# Volume per atom, formation energy and density of states near the Fermi level across a set of crystals of space group Fm-3m

In Quantum ESPRESSO 7.5, with PBEsol, the volume per atom, formation energy and density of states near the Fermi level were calculated for 7 crystals of space group Fm-3m, and the table reports the results. Mean atomic masses in the table follow directly from the formulas and are not results of the calculations.

```
crystal,volume per atom (Å³),mean atomic mass (u),formation energy (eV/atom),DOS within 0.2 eV of the Fermi level (states/eV per atom)
Cu3Sn,13.90,77.34,0.04,0.2
Ba2ScZrO6,14.48,50.68,-3.13,0.7
CaRu2GeO6,11.52,41.08,-1.23,0.5
InW3,16.58,166.58,0.57,0.8
AlIr7,13.96,171.57,-0.22,0.8
Sr2NiMoS6,19.87,52.22,-0.92,0.8
Ba2LiRuO6,12.83,47.87,-2.00,0.5
```

In general, a higher formation energy goes with a higher mean atomic mass in this table. Compare CaRu2GeO6 and Ba2ScZrO6. Although the formation energy of CaRu2GeO6 is higher (−1.23 eV/atom against −3.13 eV/atom), its mean atomic mass (41.08 u) is lower than the 50.68 u of Ba2ScZrO6. Of the entries, 3 contain oxygen, and their mean formation energy is −2.12 eV/atom, compared with −0.13 eV/atom for the remaining crystals. Of all entries, InW3 shows the highest formation energy and Ba2ScZrO6 the lowest, with 0.57 eV/atom and −3.13 eV/atom respectively.